### Crystals that contain barium compared by band gap, formation energy and mean nearest-neighbour distance

This table collects 11 crystals that contain barium together with their band gap, formation energy and mean nearest-neighbour distance. The values come from calculations with r2SCAN+D3(BJ), run in VASP 6.6.1. The mean atomic mass only depends on which atoms are in the formula, so it is not part of the calculated results.

<table>
<tr><th>crystal</th><th>mean atomic mass (u)</th><th>band gap (eV)</th><th>formation energy (eV/atom)</th><th>mean nearest-neighbour distance (Å)</th></tr>
<tr><td>BaSnF4 (P4/nmm)</td><td>55</td><td>3.8</td><td>-3.385</td><td>2.320</td></tr>
<tr><td>BaO (rock salt)</td><td>77</td><td>2.3</td><td>-2.871</td><td>2.761</td></tr>
<tr><td>Ba4SnPbO8 (Cmmm)</td><td>72</td><td>2.4</td><td>-2.513</td><td>2.231</td></tr>
<tr><td>Ba3PbO4 (Amm2)</td><td>85</td><td>2.2</td><td>-2.507</td><td>2.512</td></tr>
<tr><td>BaPbO2 (Pmc2_1)</td><td>94</td><td>2.0</td><td>-2.125</td><td>2.410</td></tr>
<tr><td>BaSrTl4O4 (P2/m)</td><td>111</td><td>1.7</td><td>-1.624</td><td>2.576</td></tr>
<tr><td>Ba3BiN (P6_3/mmc)</td><td>127</td><td>1.1</td><td>-1.105</td><td>2.903</td></tr>
<tr><td>Ba6AgBiN2 (P-6m2)</td><td>117</td><td>0.0</td><td>-0.746</td><td>2.891</td></tr>
<tr><td>BaGe2 (CdI2 type)</td><td>94</td><td>0.0</td><td>-0.624</td><td>2.834</td></tr>
<tr><td>BaAl2AuGe (I4mm)</td><td>92</td><td>0.0</td><td>-0.612</td><td>2.743</td></tr>
<tr><td>Ba2C (R-3m)</td><td>96</td><td>0.0</td><td>0.444</td><td>2.819</td></tr>
</table>

The largest mean nearest-neighbour distance belongs to Ba3BiN (2.903 Å), and the smallest to Ba4SnPbO8 (2.231 Å). Crystals with a larger mean nearest-neighbour distance mostly have a higher mean atomic mass as well. Here is one case that does not fit: the mean nearest-neighbour distance is 2.761 Å for BaO and 2.410 Å for BaPbO2, while the mean atomic mass is 77 u for BaO and 94 u for BaPbO2, so BaO has the lower mean atomic mass of the two.